The data set covers 10 chromium-doped crystals that contain sulfur. For each crystal it gives distance to the site's neighbours and change in volume per atom, calculated with PBE+D3(BJ) using VASP 6.6.1.

\begin{tabular}{lrrrr}
\hline
crystal & crystal structure & defect & mean distance to neighbours (Å) & change in volume (\%) \\
\hline
VWTe2S2 & P-6m2 & Cr-doped, cell of 24 atoms & 2.6272 & -0.033 \\
TaWS4 & P-6m2 & Cr-doped, +1\% biaxial strain in the (0001) plane, cell of 24 atoms & 2.3691 & -0.551 \\
W2SeS3 & Pmm2 & Cr-doped, cell of 24 atoms & 2.3366 & -1.035 \\
VMoS4 & P-6m2 & Cr-doped, cell of 24 atoms & 2.3091 & -1.080 \\
VMoSe2S2 & P3m1 & Cr-doped, cell of 24 atoms & 2.3849 & -1.163 \\
VWS4 & P-6m2 & Cr-doped, cell of 24 atoms & 2.3243 & -1.271 \\
TaMoS4 & P-3m1 & Cr-doped, cell of 36 atoms & 2.3496 & -1.304 \\
TaWSe2S2 & P3m1 & Cr-doped, cell of 24 atoms & 2.4275 & -1.618 \\
NbMoS4 & P-6m2 & Cr-doped, cell of 24 atoms & 2.3443 & -1.958 \\
NbWS4 & P-6m2 & Cr-doped, cell of 24 atoms & 2.3421 & -1.971 \\
\hline
\end{tabular}

The distance to the site's neighbours does not follow the change in volume per atom in any clear way here.